The table holds calculated mean nearest-neighbour distance and density. It covers 11 crystals that contain selenium. The calculations used r2SCAN+SOC in VASP. Mean atomic mass comes from the chemical formula alone, not from the calculations.

```
crystal	mean nearest-neighbour distance (Å)	density (g/cm³)	mean atomic mass (u)
NaSeCN (R3m)	1.6866	2.47	31.99
Li2Se (antifluorite)	2.5932	2.87	30.95
Sn2SeS (Pmm2)	2.8089	5.50	87.11
GeSe (rock salt)	2.8092	5.68	75.80
YSe (rock salt)	2.8795	5.84	83.94
GaInSe3 (R32)	2.6227	5.90	84.29
SnSe (rock salt)	3.0014	6.07	98.84
Sn3PbSe2S2 (P4/mmm)	2.9700	6.20	98.17
Sn3PbSe4 (Pm-3m)	3.0208	6.62	109.90
Pb2SeS (P4/mmm)	3.0277	7.85	131.36
NbSe (NiAs type)	2.6522	7.91	85.94
```

- The mean nearest-neighbour distance ranges from 1.6866 Å for NaSeCN to 3.0277 Å for Pb2SeS.
- The mean nearest-neighbour distance and the mean atomic mass tend to rise together. A larger mean nearest-neighbour distance usually comes with a higher mean atomic mass.
- Compare GeSe and GaInSe3. The mean nearest-neighbour distance of GeSe is larger: 2.8092 Å against 2.6227 Å. But its mean atomic mass is lower: 75.80 u against 84.29 u.
- YSe is also an exception. Its mean nearest-neighbour distance is larger than that of Sn2SeS, 2.8795 Å against 2.8089 Å. Yet its mean atomic mass is lower: 83.94 u against 87.11 u.
- Same mean nearest-neighbour distance, nearly: 2.5932 Å for Li2Se, 2.6227 Å for GaInSe3. The mean atomic mass, however, is 30.95 u and 84.29 u.